The table lists the electron affinity, in-plane Young's modulus and band gap of 9 single layers, calculated with WC in SIESTA.

\begin{tabular}{lrrr}
\hline
crystal & electron affinity (eV) & in-plane Young's modulus (N/m) & band gap (eV) \\
\hline
ZnCl2 & 2.7 & 41 & 4.97 \\
BN & 1.5 & 274 & 4.53 \\
CdCl2 & 3.6 & 28 & 4.23 \\
MnCl2 & 4.4 & 34 & 1.72 \\
GeSe & 3.5 & 47 & 1.04 \\
BP & 4.3 & 129 & 0.92 \\
BAs & 4.1 & 112 & 0.88 \\
BSb & 4.1 & 87 & 0.42 \\
GeSnSe4 & 5.6 & 64 & 0.25 \\
\hline
\end{tabular}

For most crystals, the larger the band gap, the smaller the electron affinity. The trend does not always hold. MnCl2 has a larger band gap than BAs (1.72 eV against 0.88 eV), yet its electron affinity is larger: 4.4 eV compared with 4.1 eV. No crystal in the table exceeds the electron affinity of GeSnSe4, 5.6 eV, and none falls below that of BN, 1.5 eV.